PBE+D3(BJ) calculations in VASP 6.6.1 supplied the bulk modulus, shear modulus and volume per atom of the 6 crystals with the fluorite structure in the following table.

| crystal | bulk modulus (GPa) | shear modulus (GPa) | volume per atom (Å³) |
|---|---|---|---|
| BaCl2 | 31.63 | 11.94 | 32.8 |
| SrH2 | 37.33 | 25.66 | 16.3 |
| LaH2 | 65.65 | 33.42 | 14.6 |
| CaH2 | 46.82 | 33.74 | 12.8 |
| LuH2 | 97.07 | 64.31 | 10.2 |
| WO2 | 309.71 | 47.08 | 9.9 |

BaCl2 shows the largest volume per atom in the table (32.8 Å³), WO2 the smallest (9.9 Å³). On the whole, the bulk modulus is lower where the volume per atom is larger. A departure from this is found for LaH2 and CaH2. Although the volume per atom of LaH2 is larger (14.6 Å³ versus 12.8 Å³), its bulk modulus is higher (65.65 GPa versus 46.82 GPa).